Band gaps across crystals that contain gallium

Below are band gaps of 15 crystals that contain gallium. None of the values is measured. They were computed in VASP 6.6.1 with LDA. These calculations start from structures relaxed with r2SCAN. Mean atomic mass comes from the chemical formula, not from the calculations.

| crystal | structure | band gap (eV) | mean atomic mass (u) |
|---|---|---|---|
| LuGa3 | Cu3Au type | 0.0 | 96 |
| LuGa5Co | P4/mmm | 0.0 | 83 |
| Ca3Ga8 | Immm | 0.0 | 62 |
| Ga4Sb2AsP | Cm | 0.0 | 79 |
| AlGa3Sb2As2 | Amm2 | 0.0 | 79 |
| Ga5Sb3As2 | Imm2 | 0.0 | 86 |
| Al5GaP4N2 | Cm | 0.2 | 30 |
| Ga2In2AsP3 | R3m | 0.3 | 67 |
| Al3GaSb4 | R3m | 0.5 | 80 |
| Al3GaSb2AsP | Pm | 0.7 | 63 |
| Al2GaAs3 | P3m1 | 1.0 | 58 |
| Al5GaAs2P4 | Cm | 1.4 | 40 |
| ScGaCu2O4 | Imm2 | 1.4 | 38 |
| LiGaSeS | I2_12_12_1 | 2.4 | 47 |
| GaAlN2 | P3m1 | 2.6 | 31 |

The band gap and the mean atomic mass tend to move in opposite directions. Crystals with a larger band gap mostly have a lower mean atomic mass. The trend fails for Al3GaSb4 and Ca3Ga8. By band gap, Al3GaSb4 is ahead: 0.5 eV against 0.0 eV. By mean atomic mass, the result is higher for Al3GaSb4: 80 u against 62 u.